## Crystals that contain cadmium and their elastic constant C13 and Debye temperature

This page gathers elastic constant C13 and Debye temperature for 8 crystals that contain cadmium. None of these numbers are measured. They come from PBEsol calculations run in GPAW. A calculated crystal is not always one that can be made. Some of the crystals here exist only on paper, and calculations like these cannot settle the question.

| crystal | structure | C13 (GPa) | elastic Debye temperature (K) |
|---|---|---|---|
| InCd2CuS4 | I-42m | 61 | 249 |
| CdGeP2 | I-42d | 59 | 336 |
| Cd2SnS3 | P-3m1 | 58 | 282 |
| CdSn2Se2S | P3m1 | 51 | 232 |
| CdS | wurtzite | 46 | 219 |
| AlGaCdS4 | I-4 | 34 | 294 |
| CaCd2Sb2 | P-3m1 | 26 | 198 |
| CsCdSb | P4/nmm | 12 | 136 |

On the whole, a higher elastic constant C13 goes with a higher Debye temperature in this table. Expect some exceptions. Not every pair follows this. For InCd2CuS4 the elastic constant C13 is 61 GPa and the Debye temperature is 249 K. For AlGaCdS4 they are 34 GPa and 294 K. So the higher elastic constant C13 here comes with the lower Debye temperature. The Debye temperature ranges from 136 K for CsCdSb up to 336 K for CdGeP2.